# Computed effective electron mass, effective hole mass and volume per atom of selected crystals that contain nitrogen

Calculated values of effective electron mass, effective hole mass and volume per atom are given below for 6 crystals that contain nitrogen. All were obtained with PBEsol in GPAW.

| crystal | structure | electron mass (mₑ) | hole mass (mₑ) | volume per atom (Å³) |
|---|---|---|---|---|
| AlIn2N3 | P3m1 | 0.07 | 0.2 | 13.7 |
| Zn2SiSnN4 | Pc | 0.19 | 0.5 | 11.8 |
| ScAlN2 | Cm | 0.34 | 0.5 | 9.8 |
| Zr2SN2 | P-3m1 | 0.42 | 0.4 | 14.2 |
| Ca3NF3 | Pm-3m | 0.47 | 0.6 | 15.3 |
| Si3N4 | P31c | 0.69 | 1.4 | 10.6 |

Values of the volume per atom range from 9.8 Å³ for ScAlN2 to 15.3 Å³ for Ca3NF3. No consistent tendency linking the volume per atom to the effective hole mass is observed in the table.